### Fermi velocity and density of states near the Fermi level computed for crystals of space group P2/m that contain molybdenum

Below are calculated values of the Fermi velocity and density of states near the Fermi level for 6 crystals of space group P2/m that contain molybdenum, obtained with PBE in FLEUR. All structures were relaxed with PBEsol before these calculations. Unlike the other columns, the mean atomic mass comes straight from the chemical formula and was not calculated.

| crystal | mean Fermi velocity (×10⁵ m/s) | DOS within 0.2 eV of the Fermi level (states/eV per atom) | mean atomic mass (u) |
|---|---|---|---|
| ScCrMo2 | 3.5 | 1.064 | 72.21 |
| TiNbMo2 | 4.0 | 1.131 | 83.17 |
| Ta3Mo | 4.7 | 1.045 | 159.70 |
| TaNbMo2 | 6.3 | 0.646 | 116.44 |
| WMo3 | 7.1 | 0.579 | 117.92 |
| NbWMo2 | 7.6 | 0.459 | 117.16 |

Across the table, the Fermi velocity ranges from 3.5 ×10⁵ m/s for ScCrMo2 to 7.6 ×10⁵ m/s for NbWMo2. The Fermi velocity and the density of states near the Fermi level broadly move in opposite directions: a higher Fermi velocity usually comes with a lower density of states near the Fermi level. TiNbMo2 and ScCrMo2 go against this tendency: with a Fermi velocity of 4.0 ×10⁵ m/s, TiNbMo2 exceeds ScCrMo2 (3.5 ×10⁵ m/s) in this respect, yet its density of states near the Fermi level, 1.131 states/eV per atom, is higher than that of ScCrMo2, 1.064 states/eV per atom.